**Crystals of space group Pbca: lattice parameter c and lattice parameter b**

The table below holds calculated values of lattice parameter c and lattice parameter b for 6 crystals of space group Pbca. All of them come from LDA runs in VASP 6.6.1.

```
crystal  c (Å)   b (Å)
PdS2     6.978  5.5286
SnSe2    7.216  6.8105
ZnSb     7.991  7.5881
MgSb     8.375  8.3955
HgSb     8.397  8.1023
CdSb     8.469  8.1576
```

A larger lattice parameter b tends to go with a larger lattice parameter c. MgSb and HgSb go against this tendency: MgSb has the larger lattice parameter b (8.3955 Å against 8.1023 Å), yet its lattice parameter c is smaller (8.375 Å against 8.397 Å).

The lattice parameter b peaks at 8.3955 Å for MgSb and bottoms out at 5.5286 Å for PdS2. The series ZnSb 7.5881 Å, CdSb 8.1576 Å, HgSb 8.1023 Å replaces one element by the next member of its group, and the lattice parameter b changes direction along the way.